The bulk modulus, longitudinal speed of sound and Debye temperature shown for these 11 crystals that contain silicon are calculated values, obtained with PET-MAD-S 1.6 in UPET 0.3.1.

| crystal | bulk modulus (GPa) | longitudinal speed of sound (km/s) | elastic Debye temperature (K) |
|---|---|---|---|
| TiNbSi4 (Pmma) | 142.1 | 7.427 | 596.7 |
| Ti2TaNbSi8 (Cm) | 141.7 | 6.865 | 556.1 |
| Si7Ge (P-43m) | 84.8 | 7.581 | 537.1 |
| Si4GeSnC2 (Pm) | 109.2 | 6.869 | 520.8 |
| Ta2W2Si5Ge3 (Pm) | 167.8 | 5.860 | 497.2 |
| YNi2Si2 (I4/mmm) | 133.3 | 6.251 | 474.6 |
| HfSi3Ge2C2 (Cmm2) | 115.1 | 5.460 | 349.0 |
| ZrTaSi2 (R-3m) | 139.0 | 5.284 | 342.3 |
| Si7GeSn4 (Cm) | 64.6 | 5.223 | 334.9 |
| TiPdSi2 (P2_1/m) | 123.7 | 5.334 | 318.7 |
| CdIrSi3 (I4mm) | 123.7 | 4.645 | 283.4 |

Sorting the table by longitudinal speed of sound reveals a broad trend: crystals with a higher longitudinal speed of sound mostly have a higher Debye temperature too. Si7Ge and TiNbSi4 do not fit the pattern. The longitudinal speed of sound of Si7Ge, 7.581 km/s, is higher than that of TiNbSi4, 7.427 km/s, but its Debye temperature is lower: 537.1 K versus 596.7 K.